Calculated mean nearest-neighbour distances, crystals of three elements

For 11 crystals of three elements, the mean nearest-neighbour distances were calculated with PET-OMat-S using UPET. The results are tabulated below. The mean atomic mass was added from the formula and did not come from the calculations.

| crystal | structure | mean nearest-neighbour distance (Å) | mean atomic mass (u) |
|---|---|---|---|
| MnFe3Pt4 | I4/mmm | 2.70 | 125 |
| Al4CuAu | Cmme | 2.60 | 61 |
| TiVSi2 | Immm | 2.54 | 39 |
| MnFe4Co3 | Im-3m | 2.45 | 57 |
| YAg3B | Pm-3m | 2.43 | 85 |
| Zn3Cd2S5 | R3m | 2.41 | 58 |
| NbCu3S4 | P-43m | 2.34 | 51 |
| Co2NiSe4 | spinel | 2.32 | 70 |
| Ta2CN | Imm2 | 2.23 | 97 |
| Cu2SiS3 | Cmc2_1 | 2.19 | 42 |
| Ga3SbN2 | I-4m2 | 2.16 | 60 |

Across these crystals, the mean nearest-neighbour distance showed no clear dependence on the mean atomic mass. Of the crystals in the table, MnFe3Pt4 had the largest mean nearest-neighbour distance (2.70 Å) and Ga3SbN2 the smallest mean nearest-neighbour distance (2.16 Å).